Distance to the site's neighbours and substitution energy of sulfur-doped crystals

For 14 sulfur-doped crystals, I ran MACE-MPA-0 calculations in MACE and collected the distance to the site's neighbours and substitution energy in the table below.

```
crystal    crystal structure                            defect  mean distance to neighbours (Å)  substitution energy (eV)
Ca3SiO                  Imma         S-doped, cell of 30 atoms                           2.6251                      3.69
SiGe5N8                 R-3m         S-doped, cell of 28 atoms                           2.2565                      3.06
TiN                rock salt         S-doped, cell of 32 atoms                           2.2978                      2.37
Ge2SiN4                   Pm         S-doped, cell of 28 atoms                           2.1305                      2.33
Nb4N3                 I4/mmm         S-doped, cell of 35 atoms                           2.3724                      2.24
PbO2                  rutile         S-doped, cell of 24 atoms                           2.5724                      1.98
ZrNCl                      –  S-doped, sheet, cell of 24 atoms                           2.5164                      1.88
Sc2GaN3                 Immm         S-doped, cell of 30 atoms                           2.4419                      0.66
CdSiN2                   R3m         S-doped, cell of 28 atoms                           2.1027                      0.61
TaNb2AsP2                 Cm         S-doped, cell of 36 atoms                           2.5587                      0.32
Ca4Te3Se               Pm-3m         S-doped, cell of 32 atoms                           3.0759                      0.09
YN                 rock salt         S-doped, cell of 32 atoms                           2.6238                     -0.16
NaNO2                   Imm2         S-doped, cell of 32 atoms                           1.5120                     -1.55
Ca2InN                  Cmcm         S-doped, cell of 32 atoms                           2.7052                     -1.95
```

The extremes of the distance to the site's neighbours are S-doped Ca4Te3Se at 3.0759 Å and S-doped NaNO2 at 1.5120 Å. For this set, knowing the distance to the site's neighbours tells you little about the substitution energy.

Only neutral defects are considered, with the pure elements as the source and sink of atoms.